For 8 films that contain germanium, the work function, surface energy and mean nearest-neighbour distance were calculated with PBEsol using VASP, and the results are collected below.

```
crystal	crystal structure	film	work function (eV)	surface energy (J/m²)	mean nearest-neighbour distance (Å)
BaIn2SiGe(100)	I4mm	4.6 Å	3.643	0.572	2.8176
Ca2Pd2Ge(100)	Fdd2	7.4 Å	3.493	1.221	2.6415
TaGe2Sb(11-20)	R3m	5.5 Å	4.431	0.848	2.6336
MoGe2(100)	Pnma	6.3 Å	4.805	1.986	2.5675
MgMnGe(001)	P4/nmm	12.9 Å	3.569	0.913	2.5563
MnAlGe(001)	P4/nmm	17.5 Å	4.644	1.479	2.5386
NiPdGe(100)	P4/nmm	5.4 Å	4.693	1.770	2.3781
Ni2SiGe(010)	Pmn2_1	15.7 Å	4.683	1.963	2.2994
```

BaIn2SiGe(100) has the largest mean nearest-neighbour distance in the table, at 2.8176 Å, and Ni2SiGe(010) the smallest, at 2.2994 Å. In general, where the mean nearest-neighbour distance is larger, the surface energy is lower, with some exceptions. MoGe2(100) and MnAlGe(001) go against this: MoGe2(100) has a mean nearest-neighbour distance of 2.5675 Å and MnAlGe(001) one of 2.5386 Å, but the surface energy is 1.986 J/m² for MoGe2(100) and 1.479 J/m² for MnAlGe(001), so that of MoGe2(100) is higher. Although the mean nearest-neighbour distance is almost the same for MoGe2(100) and MgMnGe(001), at 2.5675 Å and 2.5563 Å, the surface energy differs clearly: 1.986 J/m² against 0.913 J/m².